Crystals that contain oxygen and their calculated band gap and effective hole mass

For 12 crystals that contain oxygen, the band gap and effective hole mass given below were obtained from r2SCAN+rVV10 calculations performed with VASP 6.6.1.

| crystal | structure | band gap (eV) | hole mass (mₑ) |
|---|---|---|---|
| RuO4 | P-43n | 2.580 | 3.465 |
| Ce2HfO6 | P-3m1 | 1.893 | 1.871 |
| AlBiO3 | R3c | 3.313 | 1.730 |
| Hf2GeSnO8 | Immm | 2.708 | 1.626 |
| HgO | P3_121 | 1.345 | 1.525 |
| YAlO3 | P3m1 | 3.564 | 1.302 |
| CaH2O2 | P-3m1 | 4.879 | 1.274 |
| YGaO3 | Pnma | 4.804 | 1.208 |
| Ge2OF2 | C2/m | 3.424 | 0.871 |
| Sn8TeO7 | Cm | 1.106 | 0.817 |
| TiO2 | fluorite | 1.478 | 0.560 |
| HfSnO3 | cubic perovskite | 2.089 | 0.404 |

Among the crystals considered, CaH2O2 has the largest band gap (4.879 eV) and Sn8TeO7 the smallest (1.106 eV). In the present data, the band gap gives no reliable indication of the effective hole mass.